Using SIESTA 5.4.2 with LDA, the formation energy and band gap were calculated for 11 crystals that contain tin, and the results are collected below.

| crystal | formation energy (eV/atom) | band gap (eV) |
|---|---|---|
| Hf4Ge3Sn2C3 (P3m1) | 0.31 | 0.000 |
| HfSnSe4 (Cmmm) | -0.65 | 0.000 |
| CaLi2SnO4 (P-3m1) | -2.30 | 0.000 |
| CuAgHgSnSe4 (Ama2) | -0.12 | 0.000 |
| Sn2TeSe3 (P-3m1) | -0.29 | 0.000 |
| Sn4Te2SeS (Pm) | -0.38 | 0.172 |
| PtSnS4 (P-3m1) | -0.64 | 0.189 |
| WSnO4 (Pnna) | -2.34 | 0.757 |
| ZrSnPb2O6 (P4mm) | -2.28 | 2.278 |
| SiSnCO6 (P2) | -1.84 | 2.639 |
| BaZr2SnO6 (Pmm2) | -3.40 | 2.822 |

A larger band gap is, for the most part, accompanied by a lower formation energy. The tendency does not hold for PtSnS4 and CaLi2SnO4. Although PtSnS4 has a larger band gap (0.189 eV, against 0.000 eV for CaLi2SnO4), its formation energy of -0.64 eV/atom is higher than the -2.30 eV/atom of CaLi2SnO4.

Sn4Te2SeS and HfSnSe4 also do not follow the trend. The band gap is larger for Sn4Te2SeS (0.172 eV) than for HfSnSe4 (0.000 eV), while the formation energy of Sn4Te2SeS (-0.38 eV/atom) is higher than that of HfSnSe4 (-0.65 eV/atom). For the 5 crystals that contain oxygen, the band gap averages 1.699 eV. The remaining crystals average 0.060 eV. It is known that LDA generally underestimates band gaps relative to measurement.